**Calculated ionisation energy and band gap across films that contain oxygen**

This table covers 11 films that contain oxygen. Its columns show the ionisation energy and band gap. Each value is the result of a calculation with HSE03, done in VASP. Before these calculations, the structures had been relaxed with PBE.

```json
[
  {"crystal": "Mg2As2O7(110)", "crystal structure": "C2/m", "film": "15.5 Å", "ionisation energy (eV)": 8.74, "band gap (eV)": 4.82},
  {"crystal": "TiO2(010)", "crystal structure": "Pnma", "film": "7.5 Å", "ionisation energy (eV)": 8.61, "band gap (eV)": 4.45},
  {"crystal": "SiGeO4(001)", "crystal structure": "P2/c", "film": "7.0 Å", "ionisation energy (eV)": 8.35, "band gap (eV)": 4.26},
  {"crystal": "ZrHfO4(010)", "crystal structure": "Pmmn", "film": "3.6 Å", "ionisation energy (eV)": 7.11, "band gap (eV)": 4.97},
  {"crystal": "ZnCdO2(11-20)", "crystal structure": "P3m1", "film": "6.9 Å", "ionisation energy (eV)": 6.65, "band gap (eV)": 1.99},
  {"crystal": "BaCeO2F2(11-20)", "crystal structure": "R3m", "film": "4.1 Å", "ionisation energy (eV)": 5.92, "band gap (eV)": 3.61},
  {"crystal": "Zr3Hf2O10(100)", "crystal structure": "–", "film": "9 Å, Hf at the surface", "ionisation energy (eV)": 5.92, "band gap (eV)": 4.24},
  {"crystal": "ZrO2(100)", "crystal structure": "P4_2/nmc", "film": "9.1 Å", "ionisation energy (eV)": 5.86, "band gap (eV)": 4.05},
  {"crystal": "LaAuO2(11-20)", "crystal structure": "R-3m", "film": "3.9 Å", "ionisation energy (eV)": 5.72, "band gap (eV)": 4.00},
  {"crystal": "MgO(110)", "crystal structure": "rock salt", "film": "10.5 Å", "ionisation energy (eV)": 5.58, "band gap (eV)": 3.16},
  {"crystal": "HfO2(010)", "crystal structure": "P2_1/c", "film": "10.4 Å", "ionisation energy (eV)": 4.53, "band gap (eV)": 2.73}
]
```

As a rule, the band gap goes up with the ionisation energy. It is a tendency, not a law. The tendency does not hold for ZnCdO2(11-20) and LaAuO2(11-20). With 6.65 eV against 5.72 eV, ZnCdO2(11-20) has the higher ionisation energy, but with 1.99 eV against 4.00 eV, its band gap is smaller.

TiO2(010) and ZrHfO4(010) also go against the trend. TiO2(010) has the higher ionisation energy, 8.61 eV against 7.11 eV. Yet its band gap is smaller, at 4.45 eV against 4.97 eV. Group the crystals by whether they contain zirconium. The 3 that do have a mean band gap of 4.42 eV. The others have 3.63 eV.